Crystals of three elements: densities of states near the Fermi level

Using vdW-DF-C09 in SIESTA 5.4.2, we calculated the densities of states near the Fermi level of 15 crystals of three elements, and the results are listed below. The structures used here had been relaxed beforehand with a different method, PBEsol. Mean atomic mass needs no calculation of the crystal. It is fixed by the formula.

```
crystal            mean atomic mass (u)  DOS within 0.2 eV of the Fermi level (states/eV per atom)
YAlPb (Cmcm)                        108                                                       0.40
ZrCuSn2 (P4/nmm)                     98                                                       0.48
AlRu2Mo3 (P4/mmm)                    86                                                       0.74
CoNi2Ag3 (Cm)                        83                                                       1.54
Al2CoW (P4/mmm)                      74                                                       0.53
MoSiGe (I4mm)                        66                                                       0.13
YAlGe (Cmcm)                         63                                                       0.26
CoNiCu2 (P4mm)                       61                                                       0.72
MnFeNi6 (P4/mmm)                     58                                                       0.78
NbAl6W (C2/m)                        55                                                       0.43
Al2CoRu (P4/mmm)                     53                                                       0.55
TiAl2Rh (Pmc2_1)                     51                                                       0.83
Al2CoNi (P4/mmm)                     43                                                       0.55
Mn4Al5Ni (P4/mmm)                    41                                                       0.51
Ti2FeS4 (C2/m)                       40                                                       0.54
```

There is no obvious link between density of states near the Fermi level and mean atomic mass among these crystals.